## Calculated surface energy and mean nearest-neighbour distance for films that contain cobalt

The table lists surface energy and mean nearest-neighbour distance for 20 films that contain cobalt. All values were calculated with EAM in LAMMPS.

| crystal | crystal structure | film | surface energy (J/m²) | mean nearest-neighbour distance (Å) |
|---|---|---|---|---|
| CoCu3(110) | Pmmm | 6.1 Å | 1.597 | 2.5042 |
| Co3NiCu2(100) | C2/m | 8.3 Å | 1.752 | 2.4820 |
| Fe3Co(010) | Cmmm | 5.9 Å | 1.605 | 2.4461 |
| CoNiCu2(100) | I-4m2 | 7.1 Å | 1.737 | 2.4969 |
| FeCo(010) | Cmmm | 12.0 Å | 1.775 | 2.4365 |
| FeCo2Pd(110) | P4mm | 5.6 Å | 1.837 | 2.4702 |
| FeCo4(110) | I4/mmm | 5.3 Å | 1.998 | 2.4820 |
| Fe2Co(010) | Fmmm | 7.9 Å | 1.665 | 2.4394 |
| AlCo(110) | CsCl type | 8.1 Å | 2.840 | 2.4015 |
| CoAu(110) | P4/mmm | 5.9 Å | 1.407 | 2.6129 |
| Ta2CoMo(110) | Heusler | 8.8 Å | 2.041 | 2.6613 |
| CoAg(11-20) | WC type | 4.1 Å | 1.407 | 2.5413 |
| CoPd(11-20) | R-3m | 5.4 Å | 1.906 | 2.5171 |
| CoNiPd2(110) | Pmmm | 4.3 Å | 1.618 | 2.5349 |
| FeCoPt(11-20) | P3m1 | 6.6 Å | 2.537 | 2.5009 |
| Co2Cu(001) | P2/m | 18.5 Å | 1.690 | 2.4944 |
| Co2Ni2Pt(11-20) | R3m | 3.9 Å | 2.388 | 2.4743 |
| Co2CuPt(110) | Pmmm | 8.4 Å | 2.220 | 2.5226 |
| Fe2CoNi2(110) | I4/mmm | 7.0 Å | 1.789 | 2.4869 |
| TaCo2Cu(11-20) | P3m1 | 5.3 Å | 1.779 | 2.4641 |

In this set, the surface energy does not follow the mean nearest-neighbour distance in any clear way.